### The maximum zone-centre phonon frequency without LO shift and mean nearest-neighbour distance of crystals that contain titanium

Here we collect 9 crystals that contain titanium and list their maximum zone-centre phonon frequency without LO shift and mean nearest-neighbour distance. All values were calculated with SevenNet-0+D3(BJ), using SevenNet 0.13.0.

```
crystal,structure,"max. phonon at Γ, no LO shift (cm⁻¹)",mean nearest-neighbour distance (Å)
ZrHfTi2Se8,Cmm2,254.9,2.5406
Sr2HfTiO6,I4/m,811.4,2.1105
Zr2HfTiSe8,I-42m,243.1,2.6100
HfTi2SiO8,C2/m,807.7,1.8693
Ba2TiPbO6,P4/mmm,666.2,2.1976
Ti2SnPb3O9,Cmmm,762.2,2.1187
TiSiO4,F-43m,1069.8,1.6581
BaTiAl2O6,R32,824.8,1.9216
La2TiInO6,R-3,529.4,2.1082
```

- Of all the crystals listed, TiSiO4 has the highest maximum zone-centre phonon frequency without LO shift (1069.8 cm⁻¹) and Zr2HfTiSe8 the lowest (243.1 cm⁻¹).
- A larger mean nearest-neighbour distance usually goes with a lower maximum zone-centre phonon frequency without LO shift in this table. This is a tendency, and it has exceptions.
- Ti2SnPb3O9 and La2TiInO6 run against this: Ti2SnPb3O9 has the larger mean nearest-neighbour distance (2.1187 Å against 2.1082 Å), yet its maximum zone-centre phonon frequency without LO shift is higher (762.2 cm⁻¹ against 529.4 cm⁻¹).
- It helps to group the crystals. Those that contain hafnium, 4 in all, have a mean maximum zone-centre phonon frequency without LO shift of 529.3 cm⁻¹, while the others come to 770.5 cm⁻¹.